Set: 11 crystals of space group Pm that contain phosphorus. Quantities: band gaps. Source: r2SCAN calculations in GPAW 26.7.0. Relaxation of the structures preceded these runs and used PBEsol. The mean atomic mass was not computed in these runs. It is set by the composition.

| crystal | mean atomic mass (u) | band gap (eV) |
|---|---|---|
| Ga2Sb2As3P | 79.8 | 1.002 |
| GaAlP2 | 39.7 | 1.915 |
| Al2GaInAsP3 | 50.8 | 1.516 |
| Al2Ga2SbAsP2 | 56.5 | 0.665 |
| Al3GaAs2P2 | 45.3 | 1.687 |
| AlGa3SbAs2P | 67.3 | 0.799 |
| Ga5In3P8 | 58.8 | 1.550 |
| K4Na4AsPCl2 | 35.4 | 0.308 |
| Al3Ga3Sb2As2P2 | 62.1 | 1.004 |
| AlGa5P6 | 46.8 | 1.894 |
| AlGaIn5BP8 | 58.1 | 0.720 |

The band gap is largest for GaAlP2 and smallest for K4Na4AsPCl2. The two values are 1.915 eV and 0.308 eV. The mean atomic mass gives no useful guide to the band gap for these crystals. Among the 7 crystals that contain arsenic, the mean band gap is 0.997 eV. Among the others it is 1.520 eV. Mean atomic mass: 58.8 u for Ga5In3P8, 58.1 u for AlGaIn5BP8. Band gap: 1.550 eV and 0.720 eV. Close in the first, clearly apart in the second.